# Computed surface energy, work function and mean nearest-neighbour distance for a set of films with (0001) faces

The table below collects the calculated surface energy, work function and mean nearest-neighbour distance of 10 films with (0001) faces, obtained with PBE in VASP.

```
crystal         crystal structure    film  surface energy (J/m²)  work function (eV)  mean nearest-neighbour distance (Å)
Ni3Sn(0001)              P6_3/mmc   8.5 Å                   1.36                4.73                                2.547
GaCu3(0001)              P6_3/mmc   8.5 Å                   1.07                4.70                                2.609
Rh3Mo(0001)              P6_3/mmc   4.4 Å                   2.21                5.03                                2.536
Zn(0001)                      hcp   4.9 Å                   0.38                4.34                                2.633
Ag(0001)                      hcp   4.8 Å                   0.73                4.41                                2.939
La(0001)                      hcp  15.2 Å                   0.75                3.16                                3.694
Ir2Ru(0001)             CdI2 type  20.1 Å                   2.02                5.27                                2.679
Ag2Au(0001)             CdI2 type   7.2 Å                   0.86                4.60                                2.929
Al(0001)                      hcp   4.7 Å                   0.75                4.17                                2.857
TlMo3Te3(0001)             P6_3/m   6.9 Å                   0.70                4.31                                2.799
```

Of the crystals listed, Ir2Ru(0001) has the largest work function, 5.27 eV, and La(0001) the smallest, 3.16 eV. Broadly, the work function and the surface energy move in the same direction: the larger the one, the higher the other, with some exceptions. An exception appears with Zn(0001) and La(0001). Although Zn(0001) has the larger work function (4.34 eV against 3.16 eV), its surface energy of 0.38 J/m² is lower than the 0.75 J/m² of La(0001).